**Table of density of states near the Fermi level, change in volume per atom and distance to the site's neighbours for a set of point defects in crystals that contain tungsten**

This report covers 10 point defects in crystals that contain tungsten. Their density of states near the Fermi level, change in volume per atom and distance to the site's neighbours were obtained from rev-vdW-DF2 calculations carried out in CP2K 2026.2 and are given in the following table.

```
crystal	crystal structure	defect	DOS within 0.4 eV of the Fermi level (states/eV per atom)	change in volume (%)	mean distance to neighbours (Å)
WAsI	Pm	25% Nb	0.484	2.903	2.862
TaWSeS3	P3m1	Cl-doped, cell of 24 atoms	0.351	-1.549	2.498
TaW3Se8	Pmm2	12.5% Bi	0.251	4.651	3.035
WB2	P6_3/mmc	12.5% C	0.398	-0.030	1.689
WSnTe4	P-6m2	25% Sb	0.787	-4.076	2.806
TaWS4	P-3m1	4.17% As	0.350	0.589	2.652
NbWSe4	P-6m2	Ta-doped, cell of 24 atoms	0.392	0.090	2.593
TiWMoS6	P3m1	4.17% As	0.311	-0.169	2.563
TaWSe2S2	P3m1	25% P	0.281	-2.940	2.325
HfWS4	P-6m2	25% P	0.260	-1.427	2.728
```

At the upper end of the range, WSnTe4 with 25% Sb reaches a density of states near the Fermi level of 0.787 states/eV per atom. At the lower end stands TaW3Se8 with 12.5% Bi, with 0.251 states/eV per atom. The values of density of states near the Fermi level and change in volume per atom do not appear to be related in any systematic way here. The 5 crystals that contain sulfur have a mean density of states near the Fermi level of 0.311 states/eV per atom, compared with 0.462 states/eV per atom for the others.